**Formation energy, density and mean nearest-neighbour distance, calculated for crystals that contain niobium**

Below are 16 crystals that contain niobium with their formation energy, density and mean nearest-neighbour distance. All values were calculated with PBEsol using VASP 6.6.1.

```
crystal,structure,formation energy (eV/atom),density (g/cm³),mean nearest-neighbour distance (Å)
Ta2Nb2C3N,P3m1,-0.763,11.5,2.1966
Y2Nb2SeSN4,P-6m2,-1.454,5.9,2.1988
Nb2CN,P4/mmm,-0.936,8.2,2.2047
TaNb3P4,C2,-1.085,7.8,2.5141
NaNbN2,R-3m,-0.926,5.1,2.1966
TiNb2N3,P4/mmm,-1.457,7.5,2.1397
NbV4N5,R-3m,-1.182,6.9,2.0570
Ta2Nb3C5,Immm,-0.658,10.6,2.2188
Nb2Co7WMo3,R3m,-0.114,10.9,2.4650
Sc2Nb2Al3GaSb4,Cm,-0.318,6.5,2.8115
Nb2N,P-31m,-1.105,8.4,2.1452
NbWMo2Ge8,Pmmm,-0.223,9.6,2.6853
NbAsO4,Pna2_1,-2.120,4.9,1.8509
Nb2CN,R-3m,-0.964,8.1,2.1875
Ti3Nb2Al11,P4mm,-0.402,4.2,2.7462
Nb4Cu3Ir,P4/mmm,-0.093,10.6,2.7305
```

Values of mean nearest-neighbour distance range from 1.8509 Å for NbAsO4 to 2.8115 Å for Sc2Nb2Al3GaSb4. As a tendency, a larger mean nearest-neighbour distance goes with a higher formation energy. TaNb3P4 and Ta2Nb2C3N run against this: TaNb3P4 has the larger mean nearest-neighbour distance (2.5141 Å against 2.1966 Å), yet its formation energy is lower, −1.085 eV/atom against −0.763 eV/atom. Y2Nb2SeSN4 relative to Nb2CN (R-3m) is a further case. Its mean nearest-neighbour distance is larger (2.1988 Å and 2.1875 Å respectively), whereas its formation energy is lower (−1.454 eV/atom and −0.964 eV/atom respectively). Not all of these crystals need be makeable, as calculations of this kind do not show that, and some exist only on paper.